Table of Debye temperature, bulk modulus and elastic constant C11 for crystals that contain beryllium

For 10 crystals that contain beryllium, the table gives the Debye temperature, bulk modulus and elastic constant C11 as calculated with MACE-MPA-0 in MACE.

| crystal | structure | elastic Debye temperature (K) | bulk modulus (GPa) | C11 (GPa) |
|---|---|---|---|---|
| BaBe2As2 | I4/mmm | 312.10 | 70.67 | 135 |
| Be3HgO4 | I-42m | 512.77 | 152.40 | 221 |
| BeSO4 | I-4 | 519.55 | 30.42 | 79 |
| Be3CdO4 | I-42m | 649.93 | 163.92 | 248 |
| BaBe2P2 | I4/mmm | 387.36 | 68.41 | 152 |
| TaVBe2Ga2 | P-6m2 | 489.61 | 158.99 | 298 |
| Be3PbO4 | P-62c | 493.36 | 130.17 | 249 |
| Be4TeS7 | F-43m | 356.62 | 47.17 | 71 |
| MgBe3O4 | I-42m | 939.64 | 172.69 | 273 |
| ZnBe3O4 | I-42m | 831.99 | 180.15 | 276 |

MgBe3O4 has the highest Debye temperature in the table, 939.64 K, and BaBe2As2 the lowest, 312.10 K. On the whole, the Debye temperature is higher where the bulk modulus is higher.

BaBe2As2 goes against this tendency. Its bulk modulus is higher than that of BeSO4 (70.67 GPa against 30.42 GPa), yet its Debye temperature, 312.10 K, is lower than the 519.55 K of BeSO4. Averaged over the 6 crystals that contain oxygen, the Debye temperature is 657.87 K, compared with 386.42 K for the rest.